**Calculated formation energy and density of crystals that contain molybdenum**

Using VASP, PBEsol calculations were carried out for 11 crystals that contain molybdenum. The table holds their calculated formation energy and density.

\begin{tabular}{lrrr}
\hline
crystal & structure & formation energy (eV/atom) & density (g/cm³) \\
\hline
Ta3Mo2 & R-3m & -0.16 & 14.69 \\
Mg2MoAs2F & P-6m2 & -0.89 & 4.71 \\
Ti2Mo2CN3 & R3m & -1.01 & 7.32 \\
Ti2Ru3MoSi3 & Amm2 & -0.71 & 7.67 \\
Ta3WMo3 & R3m & -0.14 & 14.81 \\
Ti3MoSi8 & C222 & -0.65 & 4.72 \\
TaCu5RhMo & Amm2 & 0.14 & 11.11 \\
CrW2MoO12 & P4 & -1.96 & 5.64 \\
PdMoGe & P4/nmm & -0.13 & 9.77 \\
W2MoC3 & Cm & -0.23 & 13.46 \\
VMo3Si4Ge4 & Imm2 & -0.38 & 7.38 \\
\hline
\end{tabular}

The density was highest for Ta3WMo3, with 14.81 g/cm³, and lowest for Mg2MoAs2F, with 4.71 g/cm³. A higher density tended to go with a higher formation energy.

An exception appeared between Ta3Mo2 and TaCu5RhMo. The density was 14.69 g/cm³ for Ta3Mo2 and 11.11 g/cm³ for TaCu5RhMo, but the formation energy was −0.16 eV/atom and 0.14 eV/atom, so the formation energy of Ta3Mo2 was lower. For the 3 entries that contain tantalum, the mean density came to 13.54 g/cm³. For the others it came to 7.58 g/cm³.